### Table of Fermi velocity, volume per atom and density for crystals of space group Pm-3m

Here we collect 7 crystals of space group Pm-3m. For each, the Fermi velocity, volume per atom and density were calculated with PBE+D3(BJ), using CP2K.

| crystal | mean Fermi velocity (×10⁵ m/s) | volume per atom (Å³) | density (g/cm³) |
|---|---|---|---|
| Bi | 17.4 | 34.25 | 10.132 |
| Te | 16.0 | 31.82 | 6.659 |
| Sb | 16.2 | 29.31 | 6.899 |
| Sn | 13.5 | 29.01 | 6.795 |
| Se | 16.3 | 21.89 | 5.992 |
| As | 16.8 | 19.68 | 6.322 |
| Si | 13.2 | 15.49 | 3.011 |

Crystals with a higher density mostly have a larger volume per atom as well, although this is a tendency rather than a strict rule. Not every pair follows this. Although Sb has a higher density than Te (6.899 g/cm³ against 6.659 g/cm³), its volume per atom is smaller (29.31 Å³ against 31.82 Å³). Recall that density equals mean atomic mass over volume per atom. If the mass is given in u and the volume in Å³, a factor of 1.6605 converts the result to g/cm³. The volume per atom ranges from 15.49 Å³ for Si up to 34.25 Å³ for Bi.